The table lists the mean nearest-neighbour distance, formation energy and shear modulus of 12 crystals of space group Pm. I calculated all values with PBEsol in VASP.

\begin{tabular}{lrrr}
\hline
crystal & mean nearest-neighbour distance (Å) & formation energy (eV/atom) & shear modulus (GPa) \\
\hline
Ga4As2BrCl & 2.4490 & -0.2688 & 9.7 \\
ZnSnSe2 & 2.5293 & -0.4189 & 12.2 \\
ZnCd3Se4 & 2.5409 & -0.5723 & 17.1 \\
Ga2In2SeS3 & 2.4459 & -0.5311 & 24.6 \\
AlGa2InSb4 & 2.6721 & -0.0831 & 27.4 \\
Al3GaSb4 & 2.6585 & -0.1018 & 28.7 \\
AlGa3Sb2As2 & 2.4980 & -0.2159 & 35.7 \\
Al8SbAs7 & 2.4695 & -0.3771 & 36.4 \\
Al3InAs2P2 & 2.4082 & -0.4154 & 38.8 \\
Ga4SbAs2P & 2.4340 & -0.2441 & 39.5 \\
Al4PN3 & 1.9477 & -1.0555 & 81.3 \\
Si5SnC6 & 1.8979 & -0.0295 & 158.6 \\
\hline
\end{tabular}

The highest shear modulus in the table belongs to Si5SnC6 (158.6 GPa), the lowest to Ga4As2BrCl (9.7 GPa). Crystals with a larger mean nearest-neighbour distance mostly have a lower shear modulus. Against this trend, Al3GaSb4 has a shear modulus of 28.7 GPa, which is higher than the 9.7 GPa of Ga4As2BrCl, although its mean nearest-neighbour distance of 2.6585 Å is larger than the 2.4490 Å of Ga4As2BrCl.